Using FLEUR, PBE calculations were carried out for 11 crystals that contain antimony. The table holds their calculated densities of states near the Fermi level. The calculations used structures relaxed beforehand with PBEsol. No calculation was needed for the mean atomic mass, which followed from the formula.

| crystal | mean atomic mass (u) | DOS within 0.2 eV of the Fermi level (states/eV per atom) |
|---|---|---|
| GaInSbAs (P3m1) | 95 | 0.109 |
| MnNiSb (half-Heusler) | 78 | 0.242 |
| Sb2CS (P6_3/mmc) | 72 | 0.252 |
| Ta3Sb (Pm-3n) | 166 | 0.344 |
| Hg4Sb (R-3m) | 185 | 0.373 |
| Hg5Sb (R32) | 187 | 0.397 |
| BiSb6 (C2/m) | 134 | 0.506 |
| Ni3Cu3Sb2 (P-4m2) | 76 | 0.514 |
| BiSb (P4/mmm) | 165 | 0.534 |
| BiSbTe4 (C2/m) | 140 | 0.551 |
| MoSb2 (Pnnm) | 113 | 0.795 |

Sorting by the density of states near the Fermi level did not bring the mean atomic mass into any clear order here. With an almost equal density of states near the Fermi level, at 0.506 states/eV per atom and 0.514 states/eV per atom, BiSb6 and Ni3Cu3Sb2 still differed in the mean atomic mass, at 134 u and 76 u. Of all entries, MoSb2 gave the highest density of states near the Fermi level (0.795 states/eV per atom) and GaInSbAs the lowest (0.109 states/eV per atom).